The following values of the electron affinity, ionisation energy and band gap refer to 16 films with (11-20) faces and were obtained from AM05 calculations performed with SIESTA. Relaxation of the crystal structures had been carried out beforehand with PBE.

| crystal | crystal structure | film | electron affinity (eV) | ionisation energy (eV) | band gap (eV) |
|---|---|---|---|---|---|
| Al5As3P2(11-20) | R3m | 6.0 Å | 5.0 | 5.3 | 0.268 |
| Ga3SbAs2(11-20) | P3m1 | 6.3 Å | 4.5 | 4.8 | 0.337 |
| Cd4SeS3(11-20) | P3m1 | 8.5 Å | 4.1 | 6.0 | 1.944 |
| Al4SbAs2P(11-20) | R3m | 8.2 Å | 4.0 | 5.0 | 0.939 |
| AlGaSbAs(11-20) | R3m | 8.5 Å | 3.8 | 4.8 | 0.961 |
| Al2InSb3(11-20) | P3m1 | 9.0 Å | 3.7 | 4.6 | 0.887 |
| TiSi3C4(11-20) | P3m1 | 6.3 Å | 3.6 | 4.7 | 1.033 |
| Al2BiAs(11-20) | P3m1 | 12.8 Å | 3.6 | 4.2 | 0.659 |
| Al2GaP3(11-20) | P3m1 | 3.9 Å | 3.5 | 5.7 | 2.141 |
| GaInP2(11-20) | P3m1 | 4.0 Å | 3.5 | 5.5 | 1.942 |
| Si(11-20) | R-3 | 7.1 Å, H-capped | 3.4 | 4.8 | 1.356 |
| In3As2P(11-20) | P3m1 | 4.3 Å | 3.4 | 5.1 | 1.766 |
| AlGa2InAs4(11-20) | R3m | 4.1 Å | 3.4 | 5.2 | 1.831 |
| Ga2BiP(11-20) | R3m | 4.2 Å | 3.4 | 4.7 | 1.389 |
| AlH3(11-20) | R-3c | 4.5 Å | 3.4 | 6.1 | 2.760 |
| CsMgCl3(11-20) | P6_3/mmc | 14.9 Å | 1.5 | 6.6 | 5.043 |

Of all entries, the band gap is largest for CsMgCl3(11-20) and smallest for Al5As3P2(11-20), the values being 5.043 eV and 0.268 eV respectively. Taken as a whole, the data suggest that a larger band gap is usually accompanied by a higher ionisation energy. The tendency does not hold for Ga2BiP(11-20) and Al5As3P2(11-20). With a band gap of 1.389 eV, Ga2BiP(11-20) exceeds Al5As3P2(11-20) (0.268 eV) in this respect, but its ionisation energy of 4.7 eV is lower than that of Al5As3P2(11-20), which is 5.3 eV. For the subset of 7 crystals that contain arsenic, the average band gap amounts to 0.966 eV, whereas the other crystals give an average of 2.055 eV.